### Gap between filled and empty levels, change in volume per atom and maximum atomic spin moment of point defects in crystals that contain oxygen

Gap between filled and empty levels, change in volume per atom and maximum atomic spin moment, calculated with r2SCAN+rVV10 in the unnamed code, for 14 point defects in crystals that contain oxygen. Values are below.

```
crystal    crystal structure                      defect  gap between filled and empty levels (eV)  change in volume (%)  max. spin moment of an atom (μB)
MgAl2O4                 Cmcm  Co-doped, cell of 70 atoms                                       1.1                  0.51                             2.973
Al4CO4                Cmc2_1                    3.12% Pb                                       1.1                  1.27                             0.310
YAlO3                   Pnma                     4.17% P                                       1.1                  4.44                             0.378
Ga2O3                   C2/m                    8.33% Ni                                       0.7                 −0.72                             0.869
CaTiO3                  Pnma   P-doped, cell of 40 atoms                                       0.7                  4.73                             0.425
Ca2VO3                  C2/m  Ti-doped, cell of 48 atoms                                       0.6                  0.18                             2.298
Y2O3                   P-3m1   P-doped, cell of 45 atoms                                       0.6                  3.07                             0.556
ScTaO4                  P2/c                    12.5% Ir                                       0.5                 −0.30                             0.928
SrWO4               I4_1/amd                       25% V                                       0.3                 −1.04                             0.230
MnNiHO3               Cmc2_1  Ag-doped, cell of 24 atoms                                       0.2                  2.01                             3.356
ZnAg2SiO4                 Pc  Au-doped, cell of 32 atoms                                       0.1                  1.41                             0.244
Sc2O3                   C2/m  Pb-doped, cell of 30 atoms                                       0.0                  3.08                             0.184
ScNbO4                  P2/c  Sn-doped, cell of 48 atoms                                       0.0                  0.64                             0.265
K3TaO8                 I-42m  Sr-doped, cell of 24 atoms                                       0.0                 −0.77                             0.118
```

No clear link between gap between filled and empty levels and change in volume per atom in this table. For change in volume per atom, P-doped CaTiO3 is at the top with 4.73 % and SrWO4 with 25% V at the bottom with −1.04 %.